Calculated minimum direct gaps for crystals that contain scandium

LDA calculations in SIESTA gave the minimum direct gaps listed here for 9 crystals that contain scandium. Relaxation of the structures was done earlier with PBEsol, not with the method used here. Unlike the other columns, the mean atomic mass is taken from the formula.

\begin{tabular}{lrrr}
\hline
crystal & structure & minimum direct gap (eV) & mean atomic mass (u) \\
\hline
ScGa2InN4 & P3m1 & 1.23 & 44.41 \\
ScInO3 & R32 & 3.06 & 41.55 \\
ScB3N4 & P-43m & 3.50 & 16.68 \\
BaSc2HfO6 & P4/mmm & 1.52 & 50.17 \\
BaSc2SnO6 & R32 & 1.27 & 44.19 \\
Y3ScGa2N6 & Cm & 1.78 & 44.60 \\
ScInO3 & P6\_3/mmc & 2.32 & 41.55 \\
ScGaO3 & R3c & 3.90 & 32.54 \\
ScBiO3 & R32 & 2.27 & 60.39 \\
\hline
\end{tabular}

In most cases, a crystal with a larger minimum direct gap has a lower mean atomic mass. Not all crystals follow this. ScBiO3 has a larger minimum direct gap than ScGa2InN4 (2.27 eV against 1.23 eV) but a higher mean atomic mass (60.39 u against 44.41 u). Y3ScGa2N6 and BaSc2SnO6 are another exception: Y3ScGa2N6 has the larger minimum direct gap (1.78 eV against 1.27 eV), but its mean atomic mass is higher (44.60 u against 44.19 u). Of all entries, ScGaO3 has the largest minimum direct gap (3.90 eV) and ScGa2InN4 the smallest minimum direct gap (1.23 eV).

These calculations say nothing about whether each crystal can be made, and some of them have only been proposed on paper.